We report the maximum shift of a host atom and outward shift of the neighbours of 8 point defects in crystals that contain magnesium. All values were computed with MACE-MPA-0+D3(BJ) in MACE.

| crystal | crystal structure | defect | max. shift of a host atom (Å) | mean outward shift of neighbours (Å) |
|---|---|---|---|---|
| MgZn3O4 | Amm2 | O vacancy (next to 2 Mg and 2 Zn), cell of 31 atoms | 0.271 | −0.171 |
| MgZnSe2 | P3m1 | Zn vacancy (site 2 of 3), cell of 35 atoms | 0.124 | −0.096 |
| MgNb2S4 | Pnnm | Nb-on-Mg antisite, cell of 28 atoms | 0.030 | −0.010 |
| Mg2ZnO3 | P-3m1 | O vacancy (next to 6 Mg), cell of 23 atoms | 0.023 | 0.007 |
| Mg4CdO5 | R-3m | O vacancy (site 1 of 3), cell of 39 atoms | 0.023 | 0.023 |
| MgO | rock salt | Mg vacancy, cell of 31 atoms | 0.088 | 0.088 |
| Mg6ZnCdO8 | P2/m | Mg vacancy (site 4 of 4), cell of 31 atoms | 0.118 | 0.108 |
| MgV2O6 | Amm2 | O vacancy (3-fold site), cell of 35 atoms | 1.350 | 0.392 |

No systematic dependence of the maximum shift of a host atom on the outward shift of the neighbours appears in these data.